Each row is one of 8 germanium vacancies in crystals that contain carbon. The density of states near the Fermi level, maximum shift of a host atom and defect formation energy come from calculations with PBEsol. The program was GPAW 26.7.0.

```json
[
  {"crystal": "Si4Ge4SnC", "crystal structure": "Cm", "defect": "Ge vacancy (site 4 of 4), cell of 29 atoms", "DOS within 0.4 eV of the Fermi level (states/eV per atom)": 0.27, "max. shift of a host atom (Å)": 0.95, "defect formation energy (eV)": 1.7},
  {"crystal": "Si3Ge2C", "crystal structure": "P3m1", "defect": "Ge vacancy (site 2 of 2), cell of 23 atoms", "DOS within 0.4 eV of the Fermi level (states/eV per atom)": 0.25, "max. shift of a host atom (Å)": 0.58, "defect formation energy (eV)": 1.6},
  {"crystal": "Si2Ge5C", "crystal structure": "P3m1", "defect": "Ge vacancy (site 2 of 5), cell of 31 atoms", "DOS within 0.4 eV of the Fermi level (states/eV per atom)": 0.23, "max. shift of a host atom (Å)": 0.49, "defect formation energy (eV)": 1.5},
  {"crystal": "Si3GeC2", "crystal structure": "P3m1", "defect": "Ge vacancy, cell of 23 atoms", "DOS within 0.4 eV of the Fermi level (states/eV per atom)": 0.21, "max. shift of a host atom (Å)": 2.19, "defect formation energy (eV)": -1.0},
  {"crystal": "Ge7C", "crystal structure": "P-3m1", "defect": "Ge vacancy (site 5 of 7), cell of 47 atoms", "DOS within 0.4 eV of the Fermi level (states/eV per atom)": 0.18, "max. shift of a host atom (Å)": 0.51, "defect formation energy (eV)": 1.3},
  {"crystal": "Ge3C", "crystal structure": "R3m", "defect": "Ge vacancy (next to 1 C), cell of 27 atoms", "DOS within 0.4 eV of the Fermi level (states/eV per atom)": 0.16, "max. shift of a host atom (Å)": 0.53, "defect formation energy (eV)": -0.4},
  {"crystal": "Si2Ge3C", "crystal structure": "Cm", "defect": "Ge vacancy (site 2 of 6), cell of 35 atoms", "DOS within 0.4 eV of the Fermi level (states/eV per atom)": 0.15, "max. shift of a host atom (Å)": 0.51, "defect formation energy (eV)": 1.2},
  {"crystal": "Ge5C", "crystal structure": "I-4m2", "defect": "Ge vacancy (site 2 of 3), cell of 29 atoms", "DOS within 0.4 eV of the Fermi level (states/eV per atom)": 0.13, "max. shift of a host atom (Å)": 0.53, "defect formation energy (eV)": 0.3}
]
```

Compare the defect formation energy with the density of states near the Fermi level. In most cases the crystal whose defect formation energy is higher also has the higher density of states near the Fermi level. The Ge vacancy in Si2Ge3C is an exception. Its defect formation energy is higher than that of the Ge vacancy in Si3GeC2 (1.2 eV against -1.0 eV). Yet its density of states near the Fermi level is lower: 0.15 states/eV per atom against 0.21 states/eV per atom. Of all the crystals here, the Ge vacancy in Si4Ge4SnC has the highest defect formation energy: 1.7 eV. At the other end sits the Ge vacancy in Si3GeC2, with -1.0 eV. The defects are neutral. Their energies are for atoms exchanged with the pure elements.